Band gap and electron affinity, computed for single layers

Here are 8 single layers, and for each one we've got the band gap and electron affinity, computed with r2SCAN using GPAW. For the structures, we started from ones relaxed with LDA.

```
crystal,band gap (eV),electron affinity (eV)
SnO,2.7,2.994
Sc2TeSe2,1.3,4.603
Sn2Se3S,1.1,5.218
SnBi2Te4,0.9,4.154
HfSnS4,0.7,6.153
ZrSnS4,0.6,6.211
GeSnSe4,0.5,5.485
TiSnS4,0.2,6.344
```

Of all the crystals listed, TiSnS4 comes out with the largest electron affinity, 6.344 eV, while SnO has the smallest, 2.994 eV. Crystals with a larger band gap mostly have a smaller electron affinity. Sc2TeSe2 and SnBi2Te4 don't follow the trend. The band gap of Sc2TeSe2 is 1.3 eV, that of SnBi2Te4 0.9 eV, yet Sc2TeSe2 has the larger electron affinity: 4.603 eV against 4.154 eV.